Maximum zone-centre phonon frequency without LO shift, volume per atom and minimum optical phonon frequency of crystals of space group P4/mmm from calculation

Using VASP 6.6.1, we computed the maximum zone-centre phonon frequency without LO shift, volume per atom and minimum optical phonon frequency of 9 crystals of space group P4/mmm at the r2SCAN level. The results are listed in the table.

| crystal | max. phonon at Γ, no LO shift (cm⁻¹) | volume per atom (Å³) | min. optical phonon at Γ (cm⁻¹) |
|---|---|---|---|
| MgAl | 290.74 | 18.8 | 217.23 |
| Al2CoRu | 393.04 | 12.3 | 186.92 |
| TaAlCo2 | 358.46 | 12.6 | 145.36 |
| TiRu2Mo | 286.99 | 14.6 | 132.40 |
| Al4CoIr | 423.76 | 15.8 | 129.85 |
| Rb2PdCl4 | 317.51 | 32.6 | 70.02 |
| Rb2PtCl4 | 324.40 | 32.4 | 66.22 |
| Hg2TeS | 170.27 | 25.0 | -31.26 |
| BaSrO2 | 296.18 | 19.7 | -52.77 |

Of all entries, the volume per atom is largest for Rb2PdCl4, at 32.6 Å³, and smallest for Al2CoRu, at 12.3 Å³. The minimum optical phonon frequency and the volume per atom are inversely correlated: where the minimum optical phonon frequency is higher, the volume per atom is usually smaller.

For Rb2PdCl4 and BaSrO2 the trend is reversed: Rb2PdCl4 has the higher minimum optical phonon frequency of the two (70.02 cm⁻¹ against -52.77 cm⁻¹), while its volume per atom is larger (32.6 Å³ against 19.7 Å³). A further exception concerns MgAl and TaAlCo2: MgAl has the higher minimum optical phonon frequency (217.23 cm⁻¹ against 145.36 cm⁻¹), yet its volume per atom of 18.8 Å³ is larger than the 12.6 Å³ found for TaAlCo2. The 3 crystals that contain cobalt have a mean volume per atom of 13.6 Å³, compared with 23.9 Å³ for the remaining crystals. Imaginary phonon frequencies appear in the table as negative values. A structure with even one of them is not stable in this form.